# Films that contain tin, calculated ionisation energy, electron affinity and mean nearest-neighbour distance

This table holds calculated ionisation energy, electron affinity and mean nearest-neighbour distance for 9 films that contain tin. The method is PBEsol, and the program is the unnamed code.

```
crystal	crystal structure	film	ionisation energy (eV)	electron affinity (eV)	mean nearest-neighbour distance (Å)
MgSn2Pb2Se5(010)	Imm2	12.0 Å	4.114	3.624	2.763
Sn3Te2Se(10-10)	P-3m1	15.1 Å	4.285	4.157	2.938
Li2SnN2(11-20)	P-3m1	8.1 Å	4.325	3.673	2.058
GeSnSeS(11-20)	R3m	6.0 Å	4.470	4.080	2.480
Zn2GeSnAs4(100)	I-4	5.7 Å	4.969	4.806	2.437
SiGeSnN4(100)	P2_1/m	14.2 Å	5.032	4.930	1.802
MgSnAs2(11-20)	R3m	8.6 Å	5.127	4.532	2.553
Sn3N4(0001)	P6_3/m	8.6 Å	5.787	5.727	2.011
Ge2SnO6(001)	C2/c	5.3 Å	7.079	5.761	1.787
```

A higher ionisation energy tends to go with a smaller mean nearest-neighbour distance. MgSnAs2(11-20) and Li2SnN2(11-20) break the pattern. The ionisation energy of MgSnAs2(11-20) is higher (5.127 eV against 4.325 eV), but its mean nearest-neighbour distance is larger (2.553 Å against 2.058 Å). The largest mean nearest-neighbour distance belongs to Sn3Te2Se(10-10) (2.938 Å), the smallest to Ge2SnO6(001) (1.787 Å). The ionisation energy of Sn3Te2Se(10-10) (4.285 eV) is close to that of Li2SnN2(11-20) (4.325 eV). Their mean nearest-neighbour distances, 2.938 Å and 2.058 Å, are not.